For 8 point defects in crystals that contain oxygen we calculated the maximum shift of a host atom and maximum atomic spin moment with LDA, using the unnamed plane-wave code, and the results are collected in the table below.

| crystal | crystal structure | defect | max. shift of a host atom (Å) | max. spin moment of an atom (μB) |
|---|---|---|---|---|
| CrAuO2 | C2/m | Cr vacancy, cell of 31 atoms | 0.19 | 2.177 |
| CoO | R-3m | O vacancy, cell of 27 atoms | 0.14 | 2.136 |
| ZrHfO4 | P-4m2 | Hf vacancy, +2.4% biaxial strain in the (001) plane, cell of 47 atoms | 0.25 | 0.514 |
| InGaZnO4 | R3m | Ga vacancy, cell of 27 atoms | 0.43 | 0.371 |
| Ga3InCu4O8 | C2/m | Ga vacancy (site 1 of 2), cell of 31 atoms | 0.22 | 0.212 |
| Sr2HfSnO6 | C2/m | Sr vacancy, cell of 29 atoms | 0.30 | 0.157 |
| Li2SiO3 | Cmc2_1 | Li vacancy, cell of 47 atoms | 0.21 | 0.138 |
| NaIO4 | I4_1/a | Na vacancy, cell of 23 atoms | 0.06 | 0.081 |

Sorting the crystals by maximum atomic spin moment gives no clear ordering of the maximum shift of a host atom. The Ga vacancy in InGaZnO4 stands out with the largest maximum shift of a host atom, 0.43 Å, whereas the smallest value, 0.06 Å, is found for the Na vacancy in NaIO4.